## Results for band gaps of crystals that contain oxygen

For 19 crystals that contain oxygen, the band gaps were calculated with HSE06@PBE in GPAW 26.7.0, and the results are collected in the following table. The structures used here had previously been relaxed with PBE. The column of mean atomic masses is derived from the formulae and does not depend on the calculations.

<table>
<tr><th>crystal</th><th>structure</th><th>band gap (eV)</th><th>mean atomic mass (u)</th></tr>
<tr><td>RbPH2O4</td><td>P2_1/c</td><td>6.89</td><td>23</td></tr>
<tr><td>ZrSiGeO6</td><td>P2</td><td>6.18</td><td>32</td></tr>
<tr><td>Si2GeCO8</td><td>P3</td><td>6.04</td><td>22</td></tr>
<tr><td>SrCaMo2O8</td><td>I-4</td><td>5.37</td><td>37</td></tr>
<tr><td>GeO2</td><td>C2/c</td><td>5.21</td><td>35</td></tr>
<tr><td>Ba2ZrHfO6</td><td>Fm-3m</td><td>5.13</td><td>64</td></tr>
<tr><td>Ba3Zr2HfO9</td><td>P-3m1</td><td>5.09</td><td>61</td></tr>
<tr><td>Ba7CaZr8O24</td><td>Pm-3m</td><td>5.01</td><td>53</td></tr>
<tr><td>Al3InO6</td><td>Pc</td><td>4.96</td><td>29</td></tr>
<tr><td>SrHf2PbO6</td><td>P4/mmm</td><td>4.56</td><td>75</td></tr>
<tr><td>NaLiO</td><td>P6_3/mmc</td><td>4.47</td><td>15</td></tr>
<tr><td>MgO</td><td>Pm-3n</td><td>4.44</td><td>20</td></tr>
<tr><td>Mg2Ga3InO8</td><td>R-3m</td><td>4.04</td><td>36</td></tr>
<tr><td>Sr3CaPtO6</td><td>R-3c</td><td>3.99</td><td>54</td></tr>
<tr><td>SrLaZnSbO6</td><td>F-43m</td><td>3.91</td><td>51</td></tr>
<tr><td>AlInO3</td><td>Cm</td><td>3.45</td><td>38</td></tr>
<tr><td>HfPbO3</td><td>P4mm</td><td>3.27</td><td>87</td></tr>
<tr><td>LiPO2</td><td>R-3m</td><td>1.68</td><td>17</td></tr>
<tr><td>ZnSnO2</td><td>Pm</td><td>1.62</td><td>54</td></tr>
</table>

The values of the band gap extend from 1.62 eV, obtained for ZnSnO2, up to 6.89 eV, obtained for RbPH2O4. For these crystals, knowledge of the band gap gives no clear indication of the mean atomic mass. A mean band gap of 5.81 eV is obtained for the 3 crystals that contain germanium, as compared with 4.24 eV for the others.